This table collects the density, minimum direct gap and volume per atom of 9 crystals of three elements. The values come from PBEsol calculations carried out in VASP. The column of mean atomic mass derives from composition alone.

| crystal | structure | mean atomic mass (u) | density (g/cm³) | minimum direct gap (eV) | volume per atom (Å³) |
|---|---|---|---|---|---|
| Rb2GeSe3 | C2/m | 80.08 | 3.924 | 1.5 | 33.9 |
| Cs2PdC2 | P-3m1 | 79.25 | 4.640 | 1.7 | 28.4 |
| Zr3HfS8 | P-4m2 | 59.05 | 4.920 | 0.7 | 19.9 |
| TaO2F | P4/mmm | 57.99 | 6.354 | 2.4 | 15.2 |
| Sc2Br3Cl3 | Pm | 54.50 | 3.040 | 2.4 | 29.8 |
| LiPbF3 | cubic perovskite | 54.23 | 7.868 | 3.8 | 11.4 |
| ZnSiO3 | Pnma | 28.29 | 5.647 | 3.7 | 8.3 |
| Na2ClF | P4/mmm | 25.11 | 2.324 | 5.2 | 17.9 |
| MgCN2 | I-42d | 16.08 | 1.933 | 4.3 | 13.8 |

The volume per atom ranges from 8.3 Å³ for ZnSiO3 to 33.9 Å³ for Rb2GeSe3. The mean atomic mass and the volume per atom broadly increase together across the table. Zr3HfS8 and Sc2Br3Cl3 depart from this. Zr3HfS8 has the higher mean atomic mass (59.05 u against 54.50 u), yet its volume per atom is smaller (19.9 Å³ against 29.8 Å³).